Mean nearest-neighbour distance and surface energy of films with (100) faces

The table lists mean nearest-neighbour distance and surface energy for 15 films with (100) faces, calculated with MACE-MPA-0+D3(BJ) in MACE 0.3.16.

```
crystal,crystal structure,film,mean nearest-neighbour distance (Å),surface energy (J/m²)
Ga2SbP(100),Pmn2_1,4.1 Å,2.40,0.619
CsCuO(100),Cmcm,5.9 Å,2.17,0.303
MgSnO2(100),P4/nmm,9.3 Å,2.06,0.919
MgGeO3(100),C2/m,16.0 Å,1.88,1.123
ZrGeO4(100),Cmmm,13.1 Å,1.92,1.001
TiO2(100),P4_2/mnm,7.0 Å,1.89,1.091
SrSnO3(100),Pnma,11.6 Å,2.13,1.479
Mg5ZnO6(100),C2/m,19.2 Å,2.10,1.167
Al2Ru(100),I4/mmm,7.9 Å,2.56,2.781
HfTiO4(100),C2/m,5.1 Å,1.96,1.148
ZrO2(100),P4_2/nmc,7.2 Å,2.04,1.216
GeO2(100),P4_12_12,7.4 Å,1.76,0.638
ZnSnO3(100),C2/m,6.3 Å,1.97,0.908
MgSiO3(100),C2/m,15.6 Å,1.78,1.241
ZnSiN2(100),Pna2_1,7.9 Å,1.76,2.331
```

In this table, surface energy and mean nearest-neighbour distance show no clear relation to each other. The highest surface energy in the table belongs to Al2Ru(100) (2.781 J/m²), the lowest to CsCuO(100) (0.303 J/m²). Averaged over the 12 crystals that contain oxygen, the surface energy is 1.020 J/m², while the remaining crystals average 1.910 J/m².